Computed substitution energy and distance to the site's neighbours for a set of gallium-doped crystals

The following values of substitution energy and distance to the site's neighbours for 9 gallium-doped crystals are calculated, not measured. The calculations used PET-OMat-S as implemented in UPET.

| crystal | crystal structure | defect | substitution energy (eV) | mean distance to neighbours (Å) |
|---|---|---|---|---|
| BeF2 | P6_222 | Ga-doped, cell of 27 atoms | 4.577 | 2.0083 |
| NiSi2 | fluorite | Ga-doped, cell of 24 atoms | -0.196 | 2.4076 |
| Si2Ge | Cm | Ga-doped, cell of 36 atoms | 0.300 | 2.4088 |
| Si4Ge | R-3m | Ga-doped, cell of 30 atoms | 0.441 | 2.4179 |
| Si3Ge7 | R3m | Ga-doped, cell of 30 atoms | 0.210 | 2.4571 |
| Si7Sn | R3 | Ga-doped, cell of 32 atoms | -0.172 | 2.4815 |
| Pd2Si | antifluorite | Ga-doped, cell of 24 atoms | 0.134 | 2.5453 |
| CdBr2 | – | Ga-doped, sheet, cell of 36 atoms | 1.131 | 2.7730 |
| PbSe | rock salt | Ga-doped, cell of 32 atoms | 0.802 | 3.0344 |

Of the crystals listed, Ga-doped BeF2 has the highest substitution energy (4.577 eV) and Ga-doped NiSi2 the lowest (-0.196 eV). Knowing the substitution energy of a crystal in this set gives little indication of its distance to the site's neighbours. Averaged over the 6 crystals that contain silicon, the substitution energy is 0.119 eV, compared with 2.170 eV for the others.

These are neutral defects, with energies calculated for atoms exchanged with the pure elements.